Calculations with VASP at the SG4 level supply the Fermi velocity and volume per atom of the 8 crystals of space group R-3m assembled in the table.

| crystal | mean Fermi velocity (×10⁵ m/s) | volume per atom (Å³) |
|---|---|---|
| ScHfN2 | 8.822 | 11.2 |
| TaGaO2 | 6.952 | 12.6 |
| ScTiN2 | 5.993 | 10.1 |
| CoPtO2 | 5.954 | 10.1 |
| NbGaO2 | 5.553 | 12.3 |
| CoPdO2 | 4.597 | 10.1 |
| VGaO2 | 3.088 | 10.7 |
| Pd | 2.352 | 14.6 |

The volume per atom climbs at each step through VGaO2 10.7 Å³, NbGaO2 12.3 Å³, TaGaO2 12.6 Å³, a series in which only one element moves down its group. Within this table, the volume per atom and the Fermi velocity show no clear relation to each other.